Calculations with PW91 in GPAW 26.7.0 gave lattice parameter a, Fermi velocity and density of states near the Fermi level for 6 crystals with the antifluorite structure, as tabulated below.

| crystal | a (Å) | mean Fermi velocity (×10⁵ m/s) | DOS within 0.2 eV of the Fermi level (states/eV per atom) |
|---|---|---|---|
| Al2Cu | 5.789 | 11.34 | 0.28 |
| Al2Au | 6.065 | 10.90 | 0.31 |
| Al2Pd | 5.945 | 10.50 | 0.39 |
| Mg2Bi | 7.127 | 6.86 | 0.71 |
| Al2Pt | 5.949 | 9.86 | 0.40 |
| Hg2Pt | 6.519 | 10.55 | 0.34 |

Ordering by Fermi velocity gives the density of states near the Fermi level order turned around. Of all entries, Al2Cu shows the highest Fermi velocity and Mg2Bi the lowest: 11.34 ×10⁵ m/s against 6.86 ×10⁵ m/s.